The table gives band gap, mean nearest-neighbour distance, ionisation energy and surface energy for 9 films with (010) faces, calculated with PBEsol in VASP 6.6.1.

| crystal | crystal structure | film | band gap (eV) | mean nearest-neighbour distance (Å) | ionisation energy (eV) | surface energy (J/m²) |
|---|---|---|---|---|---|---|
| TeO2(010) | P2_12_12_1 | 9.9 Å | 2.860 | 1.8903 | 5.612 | 0.377 |
| MgGeAs2(010) | Pna2_1 | 4.2 Å | 1.286 | 2.3976 | 5.408 | 0.517 |
| YTaO4(010) | P2/c | 10.8 Å | 4.093 | 1.9593 | 7.625 | 0.738 |
| MgZnO2(010) | Pmmn | 8.5 Å | 2.245 | 2.1020 | 5.224 | 0.877 |
| Al2In2AsN3(010) | Cm | 5.3 Å | 0.539 | 1.9888 | 5.093 | 1.073 |
| ZrHfO4(010) | Pmmn | 8.9 Å | 3.063 | 2.0493 | 5.129 | 1.572 |
| Ga3AlN4(010) | Cm | 7.9 Å | 1.942 | 1.8742 | 5.821 | 2.014 |
| SiO2(010) | Pna2_1 | 7.1 Å | 3.578 | 1.5858 | 7.977 | 2.032 |
| Sc2AlN3(010) | C2/c | 9.3 Å | 0.744 | 2.0320 | 4.055 | 2.661 |

The largest band gap is that of YTaO4(010), at 4.093 eV, and the smallest is that of Al2In2AsN3(010), at 0.539 eV. Broadly, band gap rises with ionisation energy.

An exception is Ga3AlN4(010). Its ionisation energy, 5.821 eV, is higher than that of ZrHfO4(010), 5.129 eV, but its band gap, 1.942 eV, is smaller than the 3.063 eV of ZrHfO4(010). The 5 crystals that contain oxygen have a mean band gap of 3.168 eV, the others one of 1.128 eV. For Al2In2AsN3(010) and ZrHfO4(010) the ionisation energies are nearly equal, 5.093 eV and 5.129 eV, while the band gaps differ clearly, 0.539 eV and 3.063 eV.